For 12 crystals of two elements, the Fermi velocity and density of states near the Fermi level were calculated with PW91, using SIESTA 5.4.2, and the results are collected in the table. The structures used here had been relaxed beforehand with a different method, PBEsol. The mean atomic mass is given for reference and is obtained from the formula alone.

```
crystal             mean Fermi velocity (×10⁵ m/s)  DOS within 0.2 eV of the Fermi level (states/eV per atom)  mean atomic mass (u)
YCu (CsCl type)                                6.0                                                       0.57                  76.2
AuPd3 (I4/mmm)                                 2.5                                                       1.40                 129.1
MnFe3 (P2/m)                                   2.7                                                       0.98                  55.6
MnFe3 (P-6m2)                                  3.2                                                       1.17                  55.6
FeO (rock salt)                                3.3                                                       0.62                  35.9
MoB (Cmcm)                                     5.9                                                       0.44                  53.4
ScCu2 (I4/mmm)                                 5.1                                                       0.38                  57.3
ZrN (rock salt)                               10.6                                                       0.32                  52.6
Ta3Cu (Cu3Au type)                             3.8                                                       1.16                 151.6
TaPd3 (I4/mmm)                                 5.3                                                       0.36                 125.1
CaCu2 (I4/mmm)                                 5.7                                                       0.44                  55.7
Cu2Sn (I4/mmm)                                11.3                                                       0.26                  81.9
```

Crystals with a higher Fermi velocity tend to have a lower density of states near the Fermi level. The tendency does not hold for YCu compared with ScCu2. With 6.0 ×10⁵ m/s its Fermi velocity is higher than the 5.1 ×10⁵ m/s of ScCu2, while its density of states near the Fermi level of 0.57 states/eV per atom is higher than 0.38 states/eV per atom. Likewise, the Fermi velocity of MoB is higher than that of TaPd3, with 5.9 ×10⁵ m/s against 5.3 ×10⁵ m/s, while the density of states near the Fermi level of MoB is higher, at 0.44 states/eV per atom against 0.36 states/eV per atom. The highest Fermi velocity in this set belongs to Cu2Sn (11.3 ×10⁵ m/s) and the lowest to AuPd3 (2.5 ×10⁵ m/s).